# Calculated band gap and effective electron mass of crystals of four elements

For this report, the band gap and effective electron mass of 16 crystals of four elements were calculated with PBE+D3(BJ) using GPAW 26.7.0, and the results are collected in the following table. Before these calculations, the structures of the crystals had been relaxed with a different method, PBE. While the other values come from the calculations, the mean atomic mass is fixed by the formula of each crystal.

| crystal | structure | mean atomic mass (u) | band gap (eV) | electron mass (mₑ) |
|---|---|---|---|---|
| AlInSbP | Cm | 73.63 | 0.42 | 0.062 |
| AlGa5As3P3 | Pm | 57.77 | 1.00 | 0.075 |
| Cd6TeSe2S3 | P31m | 88.02 | 0.50 | 0.079 |
| MgZn2CdSe4 | P-42m | 72.92 | 1.21 | 0.108 |
| Be2Cd2TeSe3 | Pmm2 | 75.92 | 0.81 | 0.127 |
| Al3Ga3In2N8 | P-4 | 39.49 | 1.66 | 0.178 |
| MgZn2CdO4 | P1 | 41.43 | 0.90 | 0.179 |
| CdGe2SnO7 | C2 | 44.40 | 1.70 | 0.234 |
| Si2GeSnO8 | Pm | 31.29 | 1.79 | 0.298 |
| Sr2AlIn3S8 | Pm | 57.37 | 2.39 | 0.309 |
| Cu3TeS3Cl | R3m | 56.23 | 0.60 | 0.357 |
| CdSi2SnO7 | C2 | 36.30 | 2.61 | 0.358 |
| SiGeN2O | Cc | 28.95 | 3.64 | 0.426 |
| LaLuAl2O6 | I-42m | 46.38 | 3.91 | 0.754 |
| Sr2Al3InS8 | Pm | 44.82 | 3.04 | 1.279 |
| GaInBi2O6 | R3 | 69.85 | 2.97 | 1.677 |

The effective electron mass and the band gap appear to be linked, since a larger effective electron mass generally comes with a larger band gap in this set. When Cu3TeS3Cl and Al3Ga3In2N8 are compared, the tendency is reversed: Cu3TeS3Cl has the larger effective electron mass, 0.357 mₑ against 0.178 mₑ, yet its band gap is smaller, 0.60 eV against 1.66 eV.